**Results for films with (10-10) faces: electron affinity and minimum direct gap**

We computed electron affinity and minimum direct gap with r2SCAN+D4 in VASP for 7 films with (10-10) faces, and the table gives the results. The crystal structures had been relaxed beforehand, using r2SCAN.

```json
[
  {"crystal": "SiC(10-10)", "crystal structure": "wurtzite", "film": "13.3 Å, H-capped", "electron affinity (eV)": 2.11, "minimum direct gap (eV)": 3.4},
  {"crystal": "HgS(10-10)", "crystal structure": "wurtzite", "film": "3.6 Å", "electron affinity (eV)": 4.42, "minimum direct gap (eV)": 1.2},
  {"crystal": "Al5GaN6(10-10)", "crystal structure": "P31m", "film": "14.1 Å", "electron affinity (eV)": 2.52, "minimum direct gap (eV)": 3.5},
  {"crystal": "CdTe(10-10)", "crystal structure": "wurtzite", "film": "15.9 Å", "electron affinity (eV)": 3.98, "minimum direct gap (eV)": 1.6},
  {"crystal": "BP(10-10)", "crystal structure": "wurtzite", "film": "11.0 Å", "electron affinity (eV)": 4.42, "minimum direct gap (eV)": 1.7},
  {"crystal": "CsCdBr3(10-10)", "crystal structure": "P6_3/mmc", "film": "19.8 Å", "electron affinity (eV)": 2.42, "minimum direct gap (eV)": 3.7},
  {"crystal": "CdSe(10-10)", "crystal structure": "wurtzite", "film": "14.9 Å", "electron affinity (eV)": 4.52, "minimum direct gap (eV)": 1.4}
]
```

There is a clear tendency in the table for a larger minimum direct gap to come with a smaller electron affinity. Look at Al5GaN6(10-10) and SiC(10-10) to see that the rule is not strict: Al5GaN6(10-10) has a larger minimum direct gap (3.5 eV against 3.4 eV), but a larger electron affinity (2.52 eV against 2.11 eV).